### Crystals that contain aluminium: transverse speed of sound and minimum direct gap

This table covers 14 crystals that contain aluminium. For each crystal it gives the transverse speed of sound and minimum direct gap. The values come from calculations with HSE06, run in the unnamed code.

\begin{tabular}{lrr}
\hline
crystal & transverse speed of sound (km/s) & minimum direct gap (eV) \\
\hline
ScAl3N4 (P-43m) & 5.2 & 4.89 \\
AlGaCu2O4 (R-3m) & 3.5 & 3.91 \\
YAlCO (P6\_3mc) & 4.9 & 3.13 \\
AlAgS2 (P3m1) & 2.8 & 2.94 \\
AlGaAu2O4 (R-3m) & 2.7 & 2.62 \\
AlGaSe5 (I-4) & 2.2 & 2.48 \\
ZnAl2Te4 (P-42m) & 2.1 & 2.35 \\
Al5InP6 (C222) & 4.1 & 2.33 \\
Al2CdTe4 (P-42m) & 1.9 & 2.28 \\
Al3CuP2S2 (P-4m2) & 3.8 & 2.27 \\
Al5InAs6 (C222) & 3.2 & 2.13 \\
Zn2AlAgTe4 (I-42m) & 2.0 & 1.98 \\
Zn2AlAuTe4 (I-42m) & 1.9 & 1.64 \\
Al2HgTe4 (P-42m) & 1.8 & 1.59 \\
\hline
\end{tabular}

Crystals with a higher transverse speed of sound mostly have a larger minimum direct gap as well. Al5InP6 and AlAgS2 form an exception. Al5InP6 has the higher transverse speed of sound of the two, with 4.1 km/s against 2.8 km/s. Its minimum direct gap, however, is smaller, with 2.33 eV against 2.94 eV. Consider the 5 crystals that contain tellurium. Their transverse speed of sound has a mean of 1.9 km/s. The other crystals have a mean transverse speed of sound of 3.6 km/s. Among these crystals, the transverse speed of sound is highest for ScAl3N4 (5.2 km/s). It is lowest for Al2HgTe4 (1.8 km/s).